## Computed longitudinal speed of sound, Young's modulus and transverse speed of sound in crystals that contain cadmium

Here you find 10 crystals that contain cadmium with their longitudinal speed of sound, Young's modulus and transverse speed of sound, all calculated with r2SCAN using VASP.

```
crystal	longitudinal speed of sound (km/s)	Young's modulus (GPa)	transverse speed of sound (km/s)
Cd4Te3Se (Amm2)	3.321	38.66	1.6
Cd4TeSe3 (P3m1)	3.492	39.48	1.6
Cd4TeSeS2 (I-4)	3.754	42.94	1.7
MgCd (R-3m)	3.625	43.91	1.8
MgCd5SeS5 (P31m)	4.275	46.43	1.9
Cd2SnPbP4 (I-4)	4.316	75.13	2.3
MgCdS2 (P-3m1)	5.263	80.05	2.6
TiCdN2 (I-42d)	6.218	133.66	3.0
CdCo2Si (P4/mmm)	5.835	229.04	3.2
CdGeN2 (I-42d)	6.219	191.02	3.3
```

On the whole, transverse speed of sound rises with longitudinal speed of sound in this table, though not in every case. Among the exceptions I count Cd4TeSeS2 and MgCd. Here the crystal with the higher longitudinal speed of sound, Cd4TeSeS2 (3.754 km/s against 3.625 km/s), has the lower transverse speed of sound (1.7 km/s against 1.8 km/s). No crystal in the table has a longitudinal speed of sound above that of CdGeN2 (6.219 km/s) or below that of Cd4Te3Se (3.321 km/s). Averaged over the 3 crystals that contain tellurium, the longitudinal speed of sound is 3.522 km/s, against 5.107 km/s for the rest.